Log entry: change in volume per atom and distance to the site's neighbours of point defects in crystals that contain sulfur

Calculated values, PBE in the unnamed plane-wave code: change in volume per atom and distance to the site's neighbours for 14 point defects in crystals that contain sulfur, one row per crystal.

| crystal | crystal structure | defect | change in volume (%) | mean distance to neighbours (Å) |
|---|---|---|---|---|
| ReMoTe2S2 | Imm2 | 12.5% N | -0.77 | 2.0044 |
| AuPS4 | I-4 | Si-doped, cell of 24 atoms | 0.68 | 2.1678 |
| AlAgSeS | R3m | 25% Zn, +3% biaxial strain in the (0001) plane | 0.29 | 2.2573 |
| Co2NiS4 | I4_1/amd | Si-doped, cell of 28 atoms | 1.33 | 2.2981 |
| Co9S8 | Fm-3m | Mn-doped, cell of 34 atoms | 0.42 | 2.3223 |
| Ni3S2 | R32 | 7.14% Cl, −3% biaxial strain in the (0001) plane | 0.63 | 2.3386 |
| Cr4AlCuS8 | F-43m | Mn-doped, cell of 28 atoms | -1.01 | 2.3685 |
| Ga2TeS2 | I4_1md | Ge-doped, cell of 30 atoms | 0.62 | 2.5442 |
| TiSn3S8 | R-3m | Sb-doped, cell of 48 atoms | 0.23 | 2.6134 |
| LaMo6S8 | R-3 | Se-doped, cell of 30 atoms | 0.92 | 2.6242 |
| TaPbS2 | P6_3/mmc | 25% Ga | -2.18 | 2.7845 |
| TaSnS2 | P6_3/mmc | I-doped, cell of 32 atoms | 2.48 | 2.7912 |
| In8TeSeS6 | Cm | 6.25% Sn | -3.14 | 2.8276 |
| SnPbTeS | R3m | I-doped, cell of 28 atoms | 1.29 | 3.3976 |

I-doped SnPbTeS has the largest distance to the site's neighbours in the table (3.3976 Å), and ReMoTe2S2 with 12.5% N has the smallest distance to the site's neighbours (2.0044 Å). I find no clear relation between the change in volume per atom and the distance to the site's neighbours in this table. Averaged over the 3 crystals that contain tin, the distance to the site's neighbours is 2.9341 Å. For the rest it is 2.4125 Å.